Calculations with PBE in VASP 6.6.1 give the distance to the site's neighbours, maximum gap near the Fermi level and change in volume per atom shown here. The set holds 14 selenium-doped crystals.

\begin{tabular}{lrrrrr}
\hline
crystal & crystal structure & defect & mean distance to neighbours (Å) & max. gap near the Fermi level (eV) & change in volume (\%) \\
\hline
Si2GeN4 & Cc & Se-doped, cell of 28 atoms & 2.293 & 1.409 & 6.78 \\
ScAlN2 & R-3m & Se-doped, cell of 28 atoms & 2.453 & 0.919 & 6.38 \\
Sc5AlN6 & C2/m & Se-doped, cell of 24 atoms & 2.467 & 0.227 & 6.07 \\
NaLiCl2O8 & Amm2 & Se-doped, cell of 24 atoms & 1.669 & 4.277 & 4.83 \\
Ga2AsP & P3m1 & Se-doped, cell of 36 atoms & 2.592 & 0.484 & 2.08 \\
GaP & zinc blende & Se-doped, cell of 32 atoms & 2.564 & 1.359 & 1.87 \\
ZnCo2S4 & spinel & Se-doped, cell of 28 atoms & 2.380 & 0.510 & 1.10 \\
ZnS & R3m & Se-doped, cell of 32 atoms & 2.445 & 1.940 & 1.10 \\
MgCdS2 & R3m & Se-doped, cell of 28 atoms & 2.624 & 1.766 & 1.01 \\
ZnCd3S4 & P-43m & Se-doped, cell of 32 atoms & 2.612 & 1.150 & 0.88 \\
Ga3In3As2P4 & P3m1 & Se-doped, cell of 36 atoms & 2.723 & 0.219 & 0.72 \\
Ba2SnS4 & P2\_1/c & Se-doped, cell of 28 atoms & 2.562 & 1.896 & 0.67 \\
Al3InAs3P & R3m & Se-doped, cell of 48 atoms & 2.585 & 0.685 & 0.57 \\
In2IBr & Amm2 & Se-doped, cell of 24 atoms & 2.785 & 0.927 & -3.06 \\
\hline
\end{tabular}

In most cases, the distance to the site's neighbours is smaller when the change in volume per atom is larger. This is a tendency, not a law. Se-doped Sc5AlN6 goes against this. Its change in volume per atom is larger than that of Se-doped ZnCo2S4, 6.07 % against 1.10 %. Yet its distance to the site's neighbours is larger: 2.467 Å against 2.380 Å. Another case goes against the trend. Compare Se-doped Ga2AsP with Se-doped Ba2SnS4. For change in volume per atom, Se-doped Ga2AsP leads with 2.08 %, while Se-doped Ba2SnS4 has 0.67 %. For distance to the site's neighbours, the order does not follow: Se-doped Ga2AsP has 2.592 Å, Se-doped Ba2SnS4 has 2.562 Å, so the value for Se-doped Ga2AsP is larger.